## Computed elastic constant C44, minimum optical phonon frequency and elastic constant C13 of crystals that contain ruthenium

Below are PBE values of elastic constant C44, minimum optical phonon frequency and elastic constant C13 for 12 crystals that contain ruthenium, obtained with VASP.

```
crystal            C44 (GPa)  min. optical phonon at Γ (cm⁻¹)  C13 (GPa)
Fe3RuSi4 (R3)         120.96                           185.44     126.19
RuO2 (rutile)         112.44                           181.71     191.28
AlGaCoRu (P4mm)       114.69                           155.33     140.10
TiRu2Mo (P4/mmm)      110.02                           127.04     193.48
RhRu3 (P-6m2)         140.96                           122.76     163.60
Co2RhRu (P4/mmm)      181.08                           121.03     178.62
TiRuO4 (P-42_1m)      112.26                           107.77     188.91
CuRu3 (P-6m2)          85.30                            99.02     135.36
Hf2NiRu (P4/mmm)       61.28                            82.22     127.03
HfPtRuSi2 (I-4m2)      66.73                            77.19     132.70
Pt4Ru (I4/mmm)         96.31                            62.04     204.30
ZrRuSi2 (P4/mmm)       56.23                          -100.74     128.16
```

Crystals with a higher elastic constant C44 mostly have a higher minimum optical phonon frequency as well. Counter to this, the minimum optical phonon frequency of Co2RhRu (121.03 cm⁻¹) is lower than that of RuO2 (181.71 cm⁻¹), although Co2RhRu has the higher elastic constant C44 (181.08 GPa against 112.44 GPa). Likewise, the higher elastic constant C44 of RhRu3 relative to AlGaCoRu (140.96 GPa vs. 114.69 GPa) coincides with a lower minimum optical phonon frequency (122.76 cm⁻¹ vs. 155.33 cm⁻¹).

In the phonon table, a negative frequency stands for an imaginary one, which shows that the structure is not stable in this form.